Computed values of mean nearest-neighbour distance, work function, density of states near the Fermi level and surface energy in films with (110) faces

The workflow computed mean nearest-neighbour distance, work function, density of states near the Fermi level and surface energy for 11 films with (110) faces. It used PBEsol as the method and Quantum ESPRESSO as the program. The results are collected in the following table.

| crystal | crystal structure | film | mean nearest-neighbour distance (Å) | work function (eV) | DOS within 0.2 eV of the Fermi level (states/eV per atom) | surface energy (J/m²) |
|---|---|---|---|---|---|---|
| Mo(110) | bcc | 8.9 Å | 2.63 | 4.734 | 0.94 | 3.19 |
| Rh(110) | fcc | 5.3 Å | 2.58 | 4.842 | 2.33 | 2.99 |
| Nb2Mo3(110) | I4/mmm | 4.5 Å | 2.55 | 4.425 | 1.22 | 2.88 |
| TiAlRu2(110) | P4/mmm | 8.5 Å | 2.56 | 4.681 | 0.69 | 2.66 |
| AlRu(110) | CsCl type | 8.4 Å | 2.56 | 4.755 | 0.87 | 2.53 |
| MoB4(110) | Immm | 7.6 Å | 1.82 | 5.099 | 0.26 | 2.30 |
| TiAlNiRu(110) | P4mm | 6.4 Å | 2.49 | 4.660 | 0.48 | 2.14 |
| Ti(110) | fcc | 17.2 Å | 2.81 | 3.390 | 1.64 | 2.09 |
| TiTaC2(110) | P4/mmm | 6.6 Å | 2.13 | 3.729 | 0.25 | 1.79 |
| Sc2ZnPb(110) | P4/mmm | 7.4 Å | 2.92 | 4.008 | 1.00 | 1.00 |
| BaCa(110) | CsCl type | 16.4 Å | 3.92 | 2.525 | 1.67 | 0.41 |

The largest work function in the table is that of MoB4(110), 5.099 eV. The smallest is that of BaCa(110), 2.525 eV. In this table, a larger work function tends to go with a higher surface energy. The tendency has exceptions.

Compare MoB4(110) with Mo(110). The work function is 5.099 eV for MoB4(110) and 4.734 eV for Mo(110), so it is larger for MoB4(110). The surface energy is 2.30 J/m² for MoB4(110) and 3.19 J/m² for Mo(110), which is lower for MoB4(110). The mean work function is 4.753 eV for the 3 crystals that contain molybdenum and 4.074 eV for all others.